Elastic constant C44, volume per atom and formation energy of crystals that contain nitrogen

For 11 crystals that contain nitrogen, the table reports the elastic constant C44, volume per atom and formation energy. These are calculated values: VASP was used with PBEsol throughout. The mean atomic mass in the table is not a result of the calculations. It follows directly from the chemical formula.

```
crystal            C44 (GPa)  volume per atom (Å³)  mean atomic mass (u)  formation energy (eV/atom)
HfW5N6 (P-6m2)         102.0                  10.3                  98.5                     -0.3727
Co3PbN (Pm-3m)          70.5                  11.5                  79.6                      0.1075
AlWN2 (P3m1)            70.5                  11.0                  59.7                     -0.7307
Ca2MgSbN (P4/mmm)       66.3                  20.3                  48.0                     -1.0205
GaN (R-3m)              61.5                  11.9                  41.9                     -0.0934
YScN2 (R3m)             25.1                  16.0                  40.5                     -1.6126
ZrTi2CN2 (I4/mmm)      170.3                  10.5                  37.8                     -1.5217
Sc5InN6 (P-3m1)        126.7                  11.4                  35.3                     -1.7018
ScAl2InN4 (P-42m)       91.2                  12.5                  33.7                     -1.1172
VN (NiAs type)         319.6                   8.4                  32.5                     -1.2903
Al4P3N (R3m)            40.7                  17.8                  26.9                     -0.5645
```

The highest elastic constant C44 in the table belongs to VN, at 319.6 GPa. The lowest belongs to YScN2, at 25.1 GPa. Crystals with a larger volume per atom mostly have a lower elastic constant C44, though not in every case. Compare Ca2MgSbN with YScN2. Although Ca2MgSbN has the larger volume per atom (20.3 Å³, against 16.0 Å³ for YScN2), its elastic constant C44 of 66.3 GPa is higher than the 25.1 GPa of YScN2.